## Calculated refractive index at 589 nm and onset of strong absorption for crystals of four elements

This table holds refractive index at 589 nm and onset of strong absorption for 10 crystals of four elements. The values come from r2SCAN (shifted to the evGW@r2SCAN gap) calculations in VASP. Mean atomic masses are taken from the formula and were not calculated.

| crystal | mean atomic mass (u) | refractive index at 589 nm | onset of absorption above 10 per μm (eV) |
|---|---|---|---|
| Li8GeSnO8 (Amm2) | 20.8 | 1.6 | 7.121 |
| TaAlPb2O6 (P4/mmm) | 71.8 | 2.3 | 5.089 |
| ZrSnPb2O6 (P4/mmm) | 72.0 | 2.5 | 4.150 |
| MgBeGe2P4 (I-4) | 37.8 | 3.3 | 2.879 |
| HfSnPb2O6 (P4/mmm) | 80.8 | 2.4 | 4.204 |
| Ba2HfTiO6 (Fm-3m) | 59.7 | 2.1 | 5.216 |
| Ba2HfTiO6 (P4/mmm) | 59.7 | 2.1 | 5.169 |
| Mg3BeGe4P8 (C2) | 38.8 | 3.2 | 2.996 |
| Mg3ZnSe2S2 (Pm) | 45.0 | 2.1 | 5.466 |
| Mg3ZnSe2S2 (Cmm2) | 45.0 | 2.1 | 5.410 |

The onset of strong absorption is highest for Li8GeSnO8 (7.121 eV) and lowest for MgBeGe2P4 (2.879 eV). Where the refractive index at 589 nm is higher, the onset of strong absorption is mostly lower.